For 7 crystals that contain tungsten, the table gives the Debye temperature and phonon-limited resistivity at 300 K that r2SCAN calculations in the unnamed code yield.

| crystal | elastic Debye temperature (K) | resistivity from phonons at 300 K (μΩ cm) |
|---|---|---|
| TaNbRuW (F-43m) | 379 | 18.1 |
| NbAl6W (Cmmm) | 551 | 47.7 |
| VWC2 (P-6m2) | 661 | 67.7 |
| TaW7 (Im-3m) | 368 | 4.5 |
| W2Si3Ge (Amm2) | 588 | 12.5 |
| NbW (Cmmm) | 296 | 5.3 |
| Nb3W5 (Im-3m) | 342 | 3.9 |

The Debye temperature ranges from 296 K for NbW to 661 K for VWC2. Crystals with a higher phonon-limited resistivity at 300 K mostly have a higher Debye temperature as well. The tendency does not hold for TaNbRuW and W2Si3Ge. Although TaNbRuW has a higher phonon-limited resistivity at 300 K (18.1 μΩ cm against 12.5 μΩ cm), its Debye temperature is lower than that of W2Si3Ge (379 K against 588 K). If we average over the 4 crystals that contain niobium, we obtain a Debye temperature of 392 K. The remaining crystals give 539 K.